Values of net spin moment per atom and mean nearest-neighbour distance calculated for films with (001) faces

We calculated the net spin moment per atom and mean nearest-neighbour distance of 10 films with (001) faces with PBE in VASP 6.6.1 and list the results below.

```json
[
  {"crystal": "Ti3Al2Cu(001)", "crystal structure": "P2/m", "film": "20.4 Å", "net moment per atom (μB)": 0.15, "mean nearest-neighbour distance (Å)": 2.690},
  {"crystal": "FeMo2(001)", "crystal structure": "Fmmm", "film": "12.9 Å", "net moment per atom (μB)": 0.73, "mean nearest-neighbour distance (Å)": 2.582},
  {"crystal": "NiCu3Pt(001)", "crystal structure": "–", "film": "13 Å, Ni at the surface", "net moment per atom (μB)": 0.14, "mean nearest-neighbour distance (Å)": 2.515},
  {"crystal": "Ni(001)", "crystal structure": "fcc", "film": "8.8 Å", "net moment per atom (μB)": 0.67, "mean nearest-neighbour distance (Å)": 2.451},
  {"crystal": "Fe(001)", "crystal structure": "bcc", "film": "12.7 Å", "net moment per atom (μB)": 2.48, "mean nearest-neighbour distance (Å)": 2.443},
  {"crystal": "Fe3Co2(001)", "crystal structure": "–", "film": "7 Å, Co at the surface", "net moment per atom (μB)": 2.27, "mean nearest-neighbour distance (Å)": 2.409},
  {"crystal": "LiErO2(001)", "crystal structure": "I4_1/amd", "film": "7.8 Å", "net moment per atom (μB)": 0.75, "mean nearest-neighbour distance (Å)": 2.221},
  {"crystal": "Sr2MnO4(001)", "crystal structure": "I4/mmm", "film": "12.5 Å", "net moment per atom (μB)": 0.43, "mean nearest-neighbour distance (Å)": 2.111},
  {"crystal": "FeB(001)", "crystal structure": "Cmcm", "film": "10.3 Å", "net moment per atom (μB)": 0.71, "mean nearest-neighbour distance (Å)": 1.948},
  {"crystal": "VO2(001)", "crystal structure": "rutile", "film": "7.1 Å", "net moment per atom (μB)": 0.20, "mean nearest-neighbour distance (Å)": 1.836}
]
```

At the top of the net spin moment per atom scale stands Fe(001) with 2.48 μB, at the bottom NiCu3Pt(001) with 0.14 μB. Across the table, the mean nearest-neighbour distance varies without evident dependence on the net spin moment per atom. Averaged over the 4 crystals that contain iron, the net spin moment per atom is 1.55 μB, against 0.39 μB for the rest.